# Calculated estimated Vickers hardness and Debye temperature for crystals that contain aluminium

For 8 crystals that contain aluminium, the table gives the estimated Vickers hardness and Debye temperature as calculated with PET-OMat-S+D3(BJ) in UPET.

```
crystal      structure  estimated Vickers hardness (GPa)  elastic Debye temperature (K)
Al3In2SbAs4        R3m                              4.50                         283.43
Al2SbAs           P3m1                              4.75                         313.87
Al4GaAs5          Imm2                              6.00                         367.19
Al3Ga2As3P2       Imm2                              6.47                         394.34
Al4AsP3          P-43m                              6.80                         487.80
AlGa4AsP4           Cm                              7.20                         413.05
Al4B3P7             Cm                             10.46                         670.60
AlIn3N4          P-43m                             10.46                         456.86
```

In most cases, a crystal with a higher estimated Vickers hardness also has a higher Debye temperature. Not all crystals follow this. AlGa4AsP4 has a higher estimated Vickers hardness than Al4AsP3 (7.20 GPa against 6.80 GPa) but a lower Debye temperature (413.05 K against 487.80 K).